Table of band gaps for crystals of three elements

Using CP2K 2026.2 with PBE+D4, band gaps were computed for 6 crystals of three elements, and these values make up the table below. The crystal structures used here had previously been relaxed with PBE. Unlike the other columns, the mean atomic mass comes from the chemical formula, not from the calculations.

```
crystal           mean atomic mass (u)  band gap (eV)
CuInS2 (I-42d)                    60.6           0.00
In3AsP2 (P4mm)                    80.2           0.00
ZnHgSe2 (P6_3mc)                 106.0           0.00
InCuO2 (Pna2_1)                   52.6           0.42
MgZn5O6 (P31m)                    37.3           1.07
MgZn3O4 (P-43m)                   35.6           1.24
```

Averaged over the 3 crystals that contain oxygen, the band gap comes to 0.91 eV, compared with 0.00 eV for the rest. Next, set mean atomic mass against band gap. On the whole, the crystals with a higher mean atomic mass are those with a smaller band gap.